The outward shift of the neighbours, defect formation energy and maximum shift of a host atom of arsenic vacancies

Calculations with PBEsol in VASP supplied the outward shift of the neighbours, defect formation energy and maximum shift of a host atom of the 14 arsenic vacancies shown in the table.

| crystal | crystal structure | defect | mean outward shift of neighbours (Å) | defect formation energy (eV) | max. shift of a host atom (Å) |
|---|---|---|---|---|---|
| Pd2As | P-62m | As vacancy (site 2 of 2), cell of 26 atoms | −0.1 | 0.54 | 0.25 |
| Ag3As | P6_3cm | As vacancy, cell of 23 atoms | −0.2 | 0.89 | 0.57 |
| Mg3As2 | P4_2/nmc | As vacancy (site 2 of 3), cell of 39 atoms | −0.1 | 1.59 | 0.37 |
| In4Sb3As | P-43m | As vacancy, cell of 31 atoms | −0.3 | 2.55 | 0.33 |
| GaInAs2 | P3m1 | As vacancy (site 6 of 6), cell of 35 atoms | −0.3 | 2.61 | 1.07 |
| AlGaInAs3 | Pm | As vacancy (site 2 of 6), cell of 23 atoms | −0.2 | 2.92 | 0.87 |
| LaOs4As12 | Im-3 | As vacancy, cell of 33 atoms | 0.1 | 3.27 | 0.21 |
| Al4SbAs3 | P3m1 | As vacancy (site 3 of 3), cell of 31 atoms | −0.4 | 3.35 | 1.10 |
| Al4BiAs3 | P3m1 | As vacancy (site 1 of 3), cell of 31 atoms | −0.4 | 3.41 | 0.91 |
| GaAl3As4 | R3m | As vacancy (site 2 of 4), −2% biaxial strain in the (0001) plane, cell of 31 atoms | −0.2 | 3.49 | 0.42 |
| Al4SbAs2P | I-4 | As vacancy (site 2 of 2), cell of 31 atoms | −0.2 | 3.62 | 0.30 |
| Sr2AsF | P4/mmm | As vacancy, −3% biaxial strain in the (001) plane, cell of 31 atoms | 0.1 | 3.75 | 0.07 |
| Al5GaAs6 | Pmm2 | As vacancy (site 1 of 4), cell of 23 atoms | −0.3 | 3.79 | 0.41 |
| Al5As3P2 | Imm2 | As vacancy (site 2 of 2), cell of 29 atoms | −0.3 | 3.93 | 0.43 |

The defect formation energy does not follow the outward shift of the neighbours in any evident manner here. Of all entries, the highest defect formation energy belongs to the As vacancy in Al5As3P2 (3.93 eV) and the lowest defect formation energy to the As vacancy in Pd2As (0.54 eV). All defects are treated as neutral. Their energies are given for exchange of atoms with the pure elements.